**Mean nearest-neighbour distance and minimum direct gap across crystals of two elements**

For 8 crystals of two elements, the mean nearest-neighbour distance and minimum direct gap were calculated with HSE06. The calculations were run in the unnamed plane-wave code, and the results are collected in the table below.

| crystal | structure | mean nearest-neighbour distance (Å) | minimum direct gap (eV) |
|---|---|---|---|
| SiO2 | C222_1 | 1.606 | 7.41 |
| SrO2 | I4/mmm | 1.846 | 4.59 |
| Li2O | Pnma | 1.935 | 7.51 |
| ZnS | P6_3mc | 2.349 | 3.31 |
| In2S3 | R-3c | 2.561 | 1.69 |
| PbO | rock salt | 2.601 | 0.17 |
| BaSi2 | Pnma | 2.726 | 1.38 |
| InTe | I4/mcm | 3.015 | 0.35 |

Where the minimum direct gap is larger, the mean nearest-neighbour distance is mostly smaller. The tendency does not hold for Li2O and SiO2. Of the two, Li2O has the larger minimum direct gap, at 7.51 eV compared with 7.41 eV. Its mean nearest-neighbour distance, however, is larger: 1.935 Å compared with 1.606 Å. The mean nearest-neighbour distance ranges from 1.606 Å for SiO2 to 3.015 Å for InTe.